This table covers 9 crystals that contain sulfur. Its columns give the band gaps, computed with GLLB-SC using GPAW 26.7.0. One point on the geometry. The structures come from an earlier relaxation with r2SCAN. The mean atomic mass is not a calculated result. It follows directly from the formula.

```
crystal	structure	band gap (eV)	mean atomic mass (u)
Zn2Pb2Se3S	Pm	1.73	101.8
HfSnS4	Imma	1.32	70.9
Sn4Te2SeS	Pm	1.14	105.1
Cd3Te2S	Cm	0.90	104.1
Mg2SeS	P-4m2	5.40	39.9
Zn5CdSe2S4	P3m1	2.53	60.5
SnPb2Te2S	Cm	0.91	136.7
Pb6TeSe3S2	P2	1.08	139.3
Na4Ag4Te2SeS	I4mm	1.22	74.1
```

- Put the band gap next to the mean atomic mass. Where the band gap is larger, the mean atomic mass is mostly lower.
- Pb6TeSe3S2 and Cd3Te2S break the pattern. The band gap of Pb6TeSe3S2 is larger: 1.08 eV against 0.90 eV. But its mean atomic mass is higher: 139.3 u against 104.1 u.
- Take the 5 crystals that contain tellurium as one group. Their band gap averages 1.05 eV. Everything else averages 2.75 eV.